Iron-doped crystals and their distance to the site's neighbours, substitution energy and maximum atomic spin moment

The table we put together listed the distance to the site's neighbours, substitution energy and maximum atomic spin moment of 12 iron-doped crystals, all calculated with r2SCAN in VASP.

| crystal | crystal structure | defect | mean distance to neighbours (Å) | substitution energy (eV) | max. spin moment of an atom (μB) |
|---|---|---|---|---|---|
| TaCo6W | P4/mmm | Fe-doped, cell of 32 atoms | 2.500 | -0.581 | 3.1 |
| PtIrMo6 | Pm-3 | Fe-doped, cell of 32 atoms | 2.739 | 0.464 | 2.8 |
| Al4CoPtRu2 | P4/mmm | Fe-doped, cell of 32 atoms | 2.557 | 0.596 | 1.6 |
| ScNi2 | cubic Laves | Fe-doped, cell of 24 atoms | 2.401 | 0.602 | 2.7 |
| Ti2VN3 | I4/mmm | Fe-doped, cell of 30 atoms | 2.136 | 1.226 | 3.3 |
| WSi2 | I4/mmm | Fe-doped, cell of 27 atoms | 2.580 | 1.335 | 1.9 |
| VSe | Cmcm | Fe-doped, cell of 32 atoms | 2.638 | 1.564 | 3.3 |
| Al2Ga3As5 | R3m | Fe-doped, cell of 30 atoms | 2.431 | 1.643 | 3.6 |
| AlGa2As3 | P3m1 | Fe-doped, cell of 24 atoms | 2.432 | 1.695 | 3.6 |
| Mg3CuO4 | Pm-3m | Fe-doped, cell of 32 atoms | 2.084 | 3.333 | 4.0 |
| AlN | zinc blende | Fe-doped, cell of 54 atoms | 1.955 | 3.608 | 3.9 |
| KAlSiO4 | P6_3 | Fe-doped, cell of 42 atoms | 1.783 | 6.827 | 3.3 |

We saw distance to the site's neighbours run against substitution energy in the main, so that a higher substitution energy usually went with a smaller distance to the site's neighbours. Take Fe-doped VSe and Fe-doped TaCo6W. Fe-doped VSe had a higher substitution energy (1.564 eV vs. -0.581 eV) but a larger distance to the site's neighbours (2.638 Å vs. 2.500 Å), which went against the trend. For distance to the site's neighbours, the range ran from 1.783 Å for Fe-doped KAlSiO4 up to 2.739 Å for Fe-doped PtIrMo6.